# Crystals that contain molybdenum and their calculated elastic constant C11, Poisson's ratio, elastic constant C13 and maximum zone-centre phonon frequency without LO shift

Calculations with HSE06 in the unnamed code give the elastic constant C11, Poisson's ratio, elastic constant C13 and maximum zone-centre phonon frequency without LO shift for the 11 crystals that contain molybdenum in the table below.

\begin{tabular}{lrrrrr}
\hline
crystal & structure & C11 (GPa) & Poisson's ratio & C13 (GPa) & max. phonon at Γ, no LO shift (cm⁻¹) \\
\hline
Al5Mo & R32 & 229.21 & 0.202 & 78 & 411.8 \\
Ti2AlMo & P4/mmm & 259.23 & 0.322 & 95 & 321.4 \\
AlCu2Mo & P4/mmm & 281.57 & 0.286 & 144 & 301.7 \\
NbCu6Mo & P4/mmm & 288.91 & 0.359 & 162 & 248.9 \\
Cu2Mo & P6/mmm & 313.39 & 0.309 & 102 & 254.7 \\
TaNb2Mo3 & P4/mmm & 409.56 & 0.374 & 154 & 261.1 \\
NbMoSi & P-62m & 412.74 & 0.271 & 159 & 464.8 \\
TaMoSi & P-62m & 436.30 & 0.266 & 168 & 465.5 \\
TaMo7 & P4/mmm & 443.41 & 0.293 & 164 & 267.1 \\
TaMo2N3 & R32 & 659.24 & 0.268 & 246 & 569.7 \\
Pt2WMo & P4/mmm & 703.39 & 0.278 & 203 & 227.1 \\
\hline
\end{tabular}

As a rule of thumb, a higher Poisson's ratio goes with a lower maximum zone-centre phonon frequency without LO shift in this table, with some exceptions. Ti2AlMo and Pt2WMo go against the tendency. Although the Poisson's ratio of Ti2AlMo is higher (0.322 versus 0.278), its maximum zone-centre phonon frequency without LO shift is higher than that of Pt2WMo (321.4 cm⁻¹ versus 227.1 cm⁻¹). Splitting the table in two, we find a mean maximum zone-centre phonon frequency without LO shift of 268.4 cm⁻¹ for the 3 crystals that contain copper and of 373.6 cm⁻¹ for the rest.